### Current results on formation energy, lattice parameter c and band gap for crystals of space group R3

I have now computed formation energy, lattice parameter c and band gap for 8 crystals of space group R3 with PBE+D3(BJ), running Quantum ESPRESSO, and the results are collected in the following table. Unlike the other columns, the mean atomic mass needs no calculation beyond the formula.

| crystal | formation energy (eV/atom) | c (Å) | mean atomic mass (u) | band gap (eV) |
|---|---|---|---|---|
| ZnPO3 | -1.501 | 17.49 | 28.87 | 1.92 |
| ZnCdP2O6 | -1.446 | 17.30 | 33.57 | 1.54 |
| CdPO3 | -1.431 | 18.54 | 38.28 | 1.40 |
| CdGeBr6 | -0.832 | 18.32 | 83.06 | 1.27 |
| CdSnBr6 | -0.968 | 18.74 | 88.82 | 1.75 |
| SbAsI6 | -0.598 | 20.15 | 119.76 | 1.87 |
| LaAsI6 | -1.159 | 20.14 | 121.90 | 2.44 |
| SnPbI6 | -0.766 | 19.78 | 135.91 | 0.59 |

I find the largest lattice parameter c for SbAsI6, at 20.15 Å, and the smallest lattice parameter c for ZnCdP2O6, at 17.30 Å. On the whole, a larger lattice parameter c is mostly found in the crystals whose mean atomic mass is higher. The trend fails for SnPbI6 and SbAsI6. SnPbI6 leads in mean atomic mass, 135.91 u to 119.76 u, and yet its lattice parameter c of 19.78 Å is smaller than the 20.15 Å of SbAsI6. The 3 crystals that contain iodine have a mean lattice parameter c of 20.02 Å, while the others average 18.08 Å.